### Crystals of space group R3m that contain carbon: minimum direct gaps

For 11 crystals of space group R3m that contain carbon, minimum direct gaps were calculated with HSE06 in VASP and are tabulated below. Geometries come from an earlier relaxation with PBEsol. Unlike the other columns, the mean atomic mass is fixed by the formula alone.

```
crystal,minimum direct gap (eV),mean atomic mass (u)
LaH3C3O6,6.0,21
YH3C3O6,5.7,17
Si4SnC5,3.4,29
SiSnC2,3.1,43
ZnSiCS,3.1,34
TiSiC2,2.2,25
HfSiC2,2.1,58
ZrSiC2,1.7,36
K4HgCS,1.0,57
In2CS,0.4,68
MgSnSeC,0.2,58
```

Crystals with a larger minimum direct gap mostly have a lower mean atomic mass. Counter to this, the mean atomic mass of SiSnC2 (43 u) is higher than that of TiSiC2 (25 u), although SiSnC2 has the larger minimum direct gap (3.1 eV against 2.2 eV). The minimum direct gap is largest for LaH3C3O6, at 6.0 eV, and smallest for MgSnSeC, at 0.2 eV. Down the group, the minimum direct gap shows no steady trend: TiSiC2 2.2 eV, ZrSiC2 1.7 eV, HfSiC2 2.1 eV.